## Shear modulus and volume per atom for a set of crystals that contain titanium

Each of the 9 crystals that contain titanium in the table was calculated with SevenNet-l3i5 using SevenNet, and the columns give their shear modulus and volume per atom.

```
crystal	shear modulus (GPa)	volume per atom (Å³)
HfTiN2 (C2/m)	130	10.79
Hf3TiO8 (Immm)	95	12.21
Ti2CrN3 (Immm)	89	9.34
TiNb5N6 (P-3m1)	70	10.83
TiNbC (P3m1)	69	13.81
Ti7NiSi8 (Cm)	62	14.69
YTiO3 (R3c)	49	12.22
TiCoNiSi6 (Imm2)	45	14.04
TiInP2 (P4/mmm)	40	18.60
```

There is a general tendency in the table for the volume per atom to be smaller when the shear modulus is higher. An exception is found in HfTiN2 and Ti2CrN3, where the crystal with the higher shear modulus, HfTiN2 (130 GPa against 89 GPa), has the larger volume per atom, 10.79 Å³ against 9.34 Å³. Taking the 3 crystals that contain nitrogen as one group and the rest as another, the mean shear modulus comes to 96 GPa and 60 GPa.